The table collects the calculated maximum atomic spin moment and lattice parameter a of 8 crystals of space group Pmm2 that contain rhodium, obtained with PBEsol as implemented in VASP. Unlike the other quantities, the mean atomic mass was not calculated but derived from the formula.

\begin{tabular}{lrrr}
\hline
crystal & mean atomic mass (u) & max. spin moment of an atom (μB) & a (Å) \\
\hline
Al8Co3Cu3Rh2 & 49.32 & 0.385 & 2.903 \\
Al6CoNi3Rh2 & 50.23 & 0.353 & 2.869 \\
NiPd2Rh & 93.61 & 0.707 & 2.682 \\
Co3RhRu4 & 85.50 & 1.001 & 2.635 \\
Co2NiRh & 69.87 & 1.759 & 2.551 \\
Co6RhRu & 69.70 & 1.636 & 2.550 \\
Co6NiRh & 64.40 & 1.692 & 2.511 \\
Co11Rh & 62.60 & 1.666 & 2.495 \\
\hline
\end{tabular}

Crystals with a larger lattice parameter a tend to have a smaller maximum atomic spin moment. Counter to the trend, Co2NiRh shows a maximum atomic spin moment of 1.759 μB, which is larger than the 1.666 μB found for Co11Rh, even though Co2NiRh has the larger lattice parameter a (2.551 Å against 2.495 Å). The maximum atomic spin moment is largest for Co2NiRh (1.759 μB) and smallest for Al6CoNi3Rh2 (0.353 μB).